Mean nearest-neighbour distance and shear modulus of crystals that contain aluminium

Below are 15 crystals that contain aluminium with their mean nearest-neighbour distance and shear modulus. The values come from PET-MAD-S 1.6 calculations run in UPET 0.3.1.

\begin{tabular}{lrr}
\hline
crystal & mean nearest-neighbour distance (Å) & shear modulus (GPa) \\
\hline
Al4GaInN6 (Pm) & 1.91 & 111 \\
Al3AsN2 (P3m1) & 1.98 & 60 \\
Ti3Al2Mo3C4 (P-3m1) & 2.22 & 107 \\
Al3Ga2InP5N (Cm) & 2.23 & 48 \\
Y6ScAlN8 (P2/m) & 2.35 & 103 \\
MgAlInTe2S2 (C2) & 2.43 & 17 \\
Zr5Al2C3 (R-3m) & 2.44 & 99 \\
Al6Sb3As2P (Cm) & 2.49 & 33 \\
Al2GaInSe6 (P-3m1) & 2.53 & 17 \\
Al2GaSb2As (Cm) & 2.54 & 32 \\
Al5Sb3As2 (R3m) & 2.55 & 31 \\
AlIn3Sb2As2 (R3m) & 2.64 & 25 \\
SrAl2GaSi (P-3m1) & 2.69 & 23 \\
AlCuAg2 (I-4m2) & 2.76 & 23 \\
AlIn4Sb5 (R3m) & 2.78 & 22 \\
\hline
\end{tabular}

As a rule here, the shear modulus is lower in crystals whose mean nearest-neighbour distance is larger. Compare Al5Sb3As2 with MgAlInTe2S2. With 2.55 Å against 2.43 Å, Al5Sb3As2 has the larger mean nearest-neighbour distance. Its shear modulus, however, is higher, at 31 GPa against 17 GPa. Likewise, AlIn3Sb2As2 has a larger mean nearest-neighbour distance than Al2GaInSe6 (2.64 Å against 2.53 Å), while its shear modulus is higher (25 GPa against 17 GPa). Compare MgAlInTe2S2 and Zr5Al2C3. Their mean nearest-neighbour distances nearly match at 2.43 Å and 2.44 Å, while their shear moduli are 17 GPa and 99 GPa. The 4 crystals that contain nitrogen have a mean shear modulus of 80 GPa. For the others, the mean is 39 GPa.